### Calculated densities of states near the Fermi level of crystals of space group Pm-3n

The table lists the densities of states near the Fermi level of 7 crystals of space group Pm-3n, calculated with MS2 in VASP 6.6.1. All crystal structures had first been relaxed with PBEsol, and the calculations start from these. The mean atomic mass is simply worked out from the formula, not obtained from the calculations.

| crystal | DOS within 0.2 eV of the Fermi level (states/eV per atom) | mean atomic mass (u) |
|---|---|---|
| Nb3Ir | 0.621 | 118 |
| Zr3Au | 1.018 | 118 |
| Nb3Os | 0.629 | 117 |
| V3Sn | 1.307 | 68 |
| Ti3Sb | 1.561 | 66 |
| V3Ge | 1.365 | 56 |
| V3Si | 1.464 | 45 |

The density of states near the Fermi level mostly runs against the mean atomic mass: crystals with a higher mean atomic mass generally show a lower density of states near the Fermi level. Compare Zr3Au with Nb3Os: the mean atomic mass is higher for Zr3Au (118 u) than for Nb3Os (117 u), while the density of states near the Fermi level of Zr3Au (1.018 states/eV per atom) is higher than that of Nb3Os (0.629 states/eV per atom). This is an exception to the tendency.